Calculated minimum optical phonon frequency and density of states near the Fermi level of crystals that contain copper

The minimum optical phonon frequency and density of states near the Fermi level below were calculated for 7 crystals that contain copper with LDA, using VASP.

```
crystal     structure  min. optical phonon at Γ (cm⁻¹)  DOS within 0.2 eV of the Fermi level (states/eV per atom)
Al2Cu    antifluorite                            268.6                                                       0.28
CuIr          WC type                            108.8                                                       1.14
Sc3CuO          Pm-3m                            120.8                                                       0.97
NiCu2Ag        P4/mmm                            135.3                                                       0.49
ZnNiCu2        P4/mmm                            172.3                                                       0.27
AlCuAu   half-Heusler                            165.9                                                       0.35
TiCu           P4/nmm                            187.7                                                       0.59
```

The density of states near the Fermi level is highest for CuIr, at 1.14 states/eV per atom, and lowest for ZnNiCu2, at 0.27 states/eV per atom. The minimum optical phonon frequency is mostly lower where the density of states near the Fermi level is higher. Compare TiCu with AlCuAu. With 0.59 states/eV per atom, TiCu has the higher density of states near the Fermi level (against 0.35 states/eV per atom), yet its minimum optical phonon frequency of 187.7 cm⁻¹ is higher than the 165.9 cm⁻¹ of AlCuAu.